The values in this table are calculated ionisation energy, band gap and surface energy for 13 films that contain yttrium, obtained with r2SCAN as implemented in VASP 6.6.1.

| crystal | crystal structure | film | ionisation energy (eV) | band gap (eV) | surface energy (J/m²) |
|---|---|---|---|---|---|
| YTeCl(11-20) | P6_3mc | 4.2 Å | 5.9 | 2.30 | 0.4 |
| YAuO2(10-10) | P6_3/mmc | 15.3 Å | 5.6 | 2.96 | 0.8 |
| YOF(100) | P4/nmm | 3.8 Å | 5.9 | 4.75 | 1.0 |
| YNbO4(001) | P2/c | 5.3 Å | 7.6 | 4.59 | 1.0 |
| YSc2AlInN5(010) | Imm2 | 4.6 Å | 3.9 | 1.57 | 1.0 |
| YSc2In2N5(010) | Imm2 | 6.9 Å | 4.0 | 1.22 | 1.1 |
| Y2Si2O7(010) | P2_1/c | 16.2 Å | 6.7 | 4.82 | 1.2 |
| YGaIn2N4(010) | Cm | 5.4 Å | 4.6 | 0.79 | 1.4 |
| YAlO3(11-20) | R-3c | 10.6 Å | 6.8 | 4.75 | 1.5 |
| LaLuY2O6(010) | Cm | 5.5 Å | 4.1 | 2.84 | 1.6 |
| LuYO3(11-20) | P3m1 | 5.5 Å | 4.0 | 2.57 | 1.7 |
| YCrO3(001) | Pnma | 10.4 Å | 4.6 | 1.38 | 1.8 |
| YN(110) | rock salt | 10.3 Å | 2.9 | 0.93 | 2.3 |

- Across the table, the ionisation energy tends to be higher in crystals whose band gap is larger.
- YSc2AlInN5(010) and YGaIn2N4(010) go against this tendency. The band gap of YSc2AlInN5(010) is larger (1.57 eV against 0.79 eV), yet its ionisation energy is lower: 3.9 eV against 4.6 eV.
- Of all entries, YNbO4(001) has the highest ionisation energy (7.6 eV) and YN(110) the lowest (2.9 eV).
- The mean ionisation energy is 3.8 eV for the 4 crystals that contain nitrogen and 5.7 eV for the others.